## Point defects in crystals that contain platinum: computed maximum shift of a host atom, defect formation energy and density of states near the Fermi level

Calculations with PBEsol in the unnamed plane-wave code were carried out for 8 point defects in crystals that contain platinum, and the resulting maximum shift of a host atom, defect formation energy and density of states near the Fermi level are collected in the table.

```
crystal,crystal structure,defect,max. shift of a host atom (Å),defect formation energy (eV),DOS within 0.4 eV of the Fermi level (states/eV per atom)
Pd2PtIrSi4,Pm,"Pd vacancy (next to 2 Pd, 2 Pt and 6 Si), cell of 31 atoms",0.19,2.190,0.234
YGa3Pt,I-4m2,"Pt vacancy, cell of 24 atoms",0.22,1.916,0.399
FeCo2Pt,Pmmm,"Co vacancy, cell of 31 atoms",0.10,1.664,1.126
Al2NiPt,I4/mmm,"Ni-on-Al antisite (site 2 of 2), cell of 32 atoms",0.05,1.245,0.469
ZnAgPt2,Pmmm,"Pt-on-Zn antisite, +1% biaxial strain in the (100) plane, cell of 32 atoms",0.04,1.089,0.450
AgAu2Pt3,Amm2,"Au vacancy (site 1 of 2), cell of 35 atoms",0.09,0.792,0.574
FeNiPt2,P4/mmm,"Pt-on-Fe antisite, cell of 32 atoms",0.06,0.529,0.954
PtRu3,Imm2,"Ru-on-Pt antisite, cell of 36 atoms",0.03,-0.232,1.041
```

In terms of defect formation energy, the Pd vacancy in Pd2PtIrSi4 comes out on top with 2.190 eV, and the Ru-on-Pt antisite in PtRu3 at the bottom with -0.232 eV. A larger maximum shift of a host atom mostly goes together with a higher defect formation energy in this table. Exceptions exist, such as the Au vacancy in AgAu2Pt3 compared with the Ni-on-Al antisite in Al2NiPt. The maximum shift of a host atom of the Au vacancy in AgAu2Pt3 (0.09 Å) is larger than that of the Ni-on-Al antisite in Al2NiPt (0.05 Å), but its defect formation energy (0.792 eV) is lower than 1.245 eV. Only neutral defects are considered. Their energies are for atoms exchanged with the pure elements.